Calculations with r2SCAN in VASP gave the maximum gap near the Fermi level and change in volume per atom of 17 point defects in crystals that contain rubidium, which are listed here.

```
crystal      crystal structure                      defect  max. gap near the Fermi level (eV)  change in volume (%)
Rb2MnF4                 I4/mmm  Bi-doped, cell of 28 atoms                               1.342                   7.5
RbF                  rock salt  Cl-doped, cell of 32 atoms                               6.041                   4.1
Rb2SiF6                  Fm-3m  Cl-doped, cell of 36 atoms                               6.973                   3.4
RbNaH2                  P4/mmm  Cs-doped, cell of 32 atoms                               2.332                   2.3
RbKH2                   P4/mmm  Cs-doped, cell of 32 atoms                               3.043                   2.3
RbLiSe                  P4/nmm  Zn-doped, cell of 24 atoms                               2.327                   1.9
Rb2Al2As2O7               Imm2                     7.14% N                               2.175                   1.2
Rb3Cr2Cl9             P6_3/mmc  Br-doped, cell of 28 atoms                               2.305                   1.1
Rb2PtCl4                P4/mmm  Au-doped, cell of 28 atoms                               0.907                   0.8
Rb2PbCl6                 Fm-3m  Bi-doped, cell of 36 atoms                               3.184                   0.5
Cs3RbBr4                 Im-3m  Se-doped, cell of 32 atoms                               3.745                   0.3
RbNiCl3               P6_3/mmc  Co-doped, cell of 30 atoms                               1.749                   0.2
Rb2Sn2O3                  R-3m                      25% Bi                               0.757                  -1.2
RbH                  rock salt  Na-doped, cell of 54 atoms                               3.317                  -1.8
RbBr                 rock salt                       25% S                               3.742                  -2.0
RbLaS2                    R-3m  Lu-doped, cell of 28 atoms                               2.937                  -2.2
CsRbAgSbCl6              F-43m  Zn-doped, cell of 40 atoms                               1.510                  -4.2
```

At 6.973 eV, the maximum gap near the Fermi level of Cl-doped Rb2SiF6 is the largest in the set. That of Rb2Sn2O3 with 25% Bi, 0.757 eV, is the smallest. In these data, the maximum gap near the Fermi level gives no clear indication of the change in volume per atom. Averaged over the 3 crystals that contain fluorine, the maximum gap near the Fermi level is 4.785 eV, against 2.431 eV for the rest.